### Minimum direct gap and mean nearest-neighbour distance for sheets that contain silicon

The minimum direct gap and mean nearest-neighbour distance of 7 sheets that contain silicon were calculated with r2SCAN+D3(BJ) in VASP 6.6.1 and are listed below.

```
crystal            form  minimum direct gap (eV)  mean nearest-neighbour distance (Å)
SiP2       single layer                      1.7                                2.240
Si3GeC2O4      2 layers                      2.3                                1.717
InSiTe3        3 layers                      0.8                                2.568
SiSeS      single layer                      1.8                                2.368
ScSiTe3    single layer                      1.3                                2.557
SiP            2 layers                      1.8                                2.257
SiS2           2 layers                      2.4                                2.145
```

Minimum direct gap: maximum 2.4 eV (SiS2), minimum 0.8 eV (InSiTe3). Minimum direct gap and mean nearest-neighbour distance mostly run opposite: a larger minimum direct gap usually means a smaller mean nearest-neighbour distance. Counterexample: SiSeS and SiP2. Minimum direct gap: 1.8 eV and 1.7 eV. Mean nearest-neighbour distance: 2.368 Å and 2.240 Å. So SiSeS has the larger minimum direct gap and yet the larger mean nearest-neighbour distance.